The table lists the Young's modulus and mean nearest-neighbour distance of 6 crystals with the cubic perovskite structure that contain oxygen, as calculated with vdW-DF-cx in VASP 6.6.1.

```
crystal,Young's modulus (GPa),mean nearest-neighbour distance (Å)
LaNbO3,97,2.20
HfGeO3,209,2.20
BaNbO3,241,2.22
GeSnO3,201,2.18
TiGeO3,232,2.08
ZrGeO3,184,2.22
```

No monotonic trend in mean nearest-neighbour distance is found down the group in the series TiGeO3 2.08 Å, ZrGeO3 2.22 Å, HfGeO3 2.20 Å, in which only one element is varied. Within this set, the mean nearest-neighbour distance and the Young's modulus vary without a clear connection.